# Density of states near the Fermi level, surface energy, mean nearest-neighbour distance and work function of films with (100) faces: calculated values

Please find below the density of states near the Fermi level, surface energy, mean nearest-neighbour distance and work function of 19 films with (100) faces, which I calculated with PBEsol in the unnamed plane-wave code.

| crystal | crystal structure | film | DOS within 0.2 eV of the Fermi level (states/eV per atom) | surface energy (J/m²) | mean nearest-neighbour distance (Å) | work function (eV) |
|---|---|---|---|---|---|---|
| Ta2Mo2CN(100) | I-4m2 | 6.5 Å | 0.8 | 2.36 | 2.081 | 4.2 |
| ZrHfTi2N2(100) | Cmmm | 7.0 Å | 0.7 | 2.23 | 2.099 | 3.6 |
| GaNi7P2(100) | I4/mmm | 5.4 Å | 0.6 | 1.97 | 2.236 | 4.7 |
| MnCo2WP2(100) | Pmn2_1 | 7.1 Å | 0.9 | 2.65 | 2.247 | 4.8 |
| NiPdSiGe(100) | Pmn2_1 | 6.8 Å | 0.4 | 1.63 | 2.319 | 4.6 |
| ThAgPO(100) | P4/nmm | 7.9 Å | 0.1 | 1.50 | 2.387 | 3.3 |
| NbAl5Ni2(100) | I4/mmm | 3.9 Å | 0.6 | 1.97 | 2.423 | 4.5 |
| BaPt4Si4(100) | I4/m | 8.4 Å | 0.3 | 1.36 | 2.455 | 4.3 |
| Al3NiRu(100) | I4mm | 10.7 Å | 0.5 | 2.51 | 2.470 | 4.2 |
| NbAl2Ni(100) | I-4m2 | 7.5 Å | 0.9 | 2.01 | 2.508 | 4.1 |
| ZnGaCuIr(100) | I-4m2 | 7.6 Å | 0.4 | 1.69 | 2.519 | 4.6 |
| PtRu3(100) | Imm2 | 5.4 Å | 1.5 | 3.28 | 2.524 | 4.8 |
| AlCu3Pt4(100) | I4/mmm | 3.9 Å | 0.5 | 2.13 | 2.541 | 5.3 |
| ZrSi(100) | Pnma | 13.9 Å | 0.5 | 2.59 | 2.566 | 2.7 |
| Hf2TaSi2(100) | P4/mbm | 10.2 Å | 0.7 | 2.87 | 2.567 | 4.1 |
| NbAl3(100) | I4/mmm | 7.7 Å | 0.6 | 2.21 | 2.684 | 4.4 |
| Ta4W(100) | I4/m | 10.9 Å | 1.0 | 3.17 | 2.722 | 4.1 |
| ZrHfCu(100) | I4mm | 9.5 Å | 1.0 | 2.16 | 2.749 | 3.7 |
| Nb2Te3(100) | C2/m | 12.4 Å | 0.5 | 0.16 | 2.764 | 4.6 |

In the table, Nb2Te3(100) has the largest mean nearest-neighbour distance and Ta2Mo2CN(100) the smallest mean nearest-neighbour distance, with values of 2.764 Å and 2.081 Å respectively. The density of states near the Fermi level does not follow the mean nearest-neighbour distance in any clear way here.